# Results for crystals of two elements: density, minimum direct gap and mean nearest-neighbour distance

In this round I calculated density, minimum direct gap and mean nearest-neighbour distance for 12 crystals of two elements using VASP with AM05, and I list the values here. Unlike the other columns, the mean atomic mass needs no calculation beyond the formula.

| crystal | structure | density (g/cm³) | mean atomic mass (u) | minimum direct gap (eV) | mean nearest-neighbour distance (Å) |
|---|---|---|---|---|---|
| TlBr | rock salt | 6.384 | 142 | 2.17 | 3.33 |
| TlCl | rock salt | 5.994 | 120 | 2.42 | 3.21 |
| BeTe | zinc blende | 5.104 | 68 | 3.59 | 2.43 |
| SiGe | Pmma | 3.887 | 50 | 0.53 | 2.39 |
| Cu2O | Pn-3m | 6.249 | 48 | 0.55 | 1.83 |
| GeC | wurtzite | 5.812 | 42 | 2.82 | 1.99 |
| Nb2O5 | C2/m | 4.531 | 38 | 2.90 | 1.86 |
| CaCl2 | fluorite | 2.473 | 37 | 4.84 | 2.89 |
| GeO2 | P4_12_12 | 3.729 | 35 | 3.53 | 1.75 |
| TiO2 | rutile | 4.248 | 27 | 1.81 | 1.95 |
| AlF3 | R-3c | 3.047 | 21 | 7.79 | 1.81 |
| Be2C | antifluorite | 2.483 | 10 | 4.08 | 1.87 |

I see a general tendency for a larger mean nearest-neighbour distance to go with a higher mean atomic mass. The trend fails for CaCl2 and Cu2O. CaCl2 leads in mean nearest-neighbour distance, 2.89 Å to 1.83 Å, and yet its mean atomic mass of 37 u is lower than the 48 u of Cu2O. The mean nearest-neighbour distance ranges from 1.75 Å for GeO2 to 3.33 Å for TlBr.